# Crystals that contain aluminium: computed mean nearest-neighbour distance, minimum direct gap and effective electron mass

Here are 7 crystals that contain aluminium. For each one we give the mean nearest-neighbour distance, minimum direct gap and effective electron mass, calculated with LDA in SIESTA 5.4.2.

```json
[
  {"crystal": "YAl2GaN4 (C2/m)", "mean nearest-neighbour distance (Å)": 2.044, "minimum direct gap (eV)": 1.9, "electron mass (mₑ)": 0.427},
  {"crystal": "Al3Ga4As7 (P1)", "mean nearest-neighbour distance (Å)": 2.445, "minimum direct gap (eV)": 1.2, "electron mass (mₑ)": 0.068},
  {"crystal": "AlGa2Sb2As (P3m1)", "mean nearest-neighbour distance (Å)": 2.538, "minimum direct gap (eV)": 0.3, "electron mass (mₑ)": 0.052},
  {"crystal": "LiAlS2 (P3m1)", "mean nearest-neighbour distance (Å)": 2.223, "minimum direct gap (eV)": 1.5, "electron mass (mₑ)": 0.255},
  {"crystal": "AlB2N3 (Imm2)", "mean nearest-neighbour distance (Å)": 1.606, "minimum direct gap (eV)": 3.2, "electron mass (mₑ)": 0.396},
  {"crystal": "LiAl2AgTe4 (I-4)", "mean nearest-neighbour distance (Å)": 2.639, "minimum direct gap (eV)": 2.0, "electron mass (mₑ)": 0.181},
  {"crystal": "Al2Ga2InSb5 (Cm)", "mean nearest-neighbour distance (Å)": 2.658, "minimum direct gap (eV)": 0.5, "electron mass (mₑ)": 0.033}
]
```

The minimum direct gap spans a range from 0.3 eV for AlGa2Sb2As to 3.2 eV for AlB2N3. In most cases a larger minimum direct gap goes with a larger effective electron mass. The tendency does not always hold. For AlB2N3 the minimum direct gap is 3.2 eV, for YAl2GaN4 it is 1.9 eV. The effective electron mass of AlB2N3 is 0.396 mₑ, which is smaller than the 0.427 mₑ of YAl2GaN4. Among the crystals that contain gallium, 4 in all, the mean minimum direct gap is 1.0 eV. Among the others it is 2.2 eV.